### Table of static permittivity and Debye temperature for crystals that contain barium

Below are static permittivity and Debye temperature of 14 crystals that contain barium. We calculated them with the unnamed plane-wave code at the PBEsol level.

```
crystal              static relative permittivity  elastic Debye temperature (K)
Ba2TaBiO6 (C2/m)                             79.0                          316.4
Ba3Zr2HfO9 (P-3m1)                           62.8                          513.7
Ba3Zr2PbO9 (P-3m1)                           55.3                          465.8
Ba2ZrSnO6 (P4/mmm)                           34.8                          515.8
Ba3ZrSn2O9 (P4/mmm)                          30.4                          510.8
BaO (NiAs type)                              26.5                          266.2
Ba3ZrSn2O9 (P-3m1)                           26.0                          508.0
BaMgSO (Cmcm)                                20.3                          345.9
BaSrPbF6 (P3m1)                              15.7                          276.9
Ba4ClF7 (Pm)                                 12.0                          171.0
Ba2Cl3F (Pmc2_1)                             11.6                          179.0
Ba2Cu2O3 (C2/m)                              10.9                          226.8
BaNa2SiS4 (I-42m)                            10.4                          215.5
Ba4I2BrClF4 (I4mm)                            9.4                          190.9
```

The static permittivity ranges from 9.4 for Ba4I2BrClF4 to 79.0 for Ba2TaBiO6. Crystals with a higher Debye temperature mostly have a higher static permittivity as well. An example against the trend: Ba3ZrSn2O9 (P4/mmm) has a Debye temperature of 510.8 K, Ba2TaBiO6 one of 316.4 K. The static permittivity of Ba3ZrSn2O9 (P4/mmm) is 30.4, which is lower than 79.0 for Ba2TaBiO6. The tendency also fails for BaNa2SiS4 and Ba4ClF7. BaNa2SiS4 has a higher Debye temperature than Ba4ClF7 (215.5 K vs. 171.0 K). Its static permittivity, however, is lower than that of Ba4ClF7 (10.4 vs. 12.0). Ba3Zr2HfO9 has a Debye temperature of 513.7 K and Ba2ZrSnO6 one of 515.8 K. Their static permittivity values, 62.8 and 34.8, lie well apart. Averaged over the 9 crystals that contain oxygen, the static permittivity is 38.4. For the rest it is 11.8.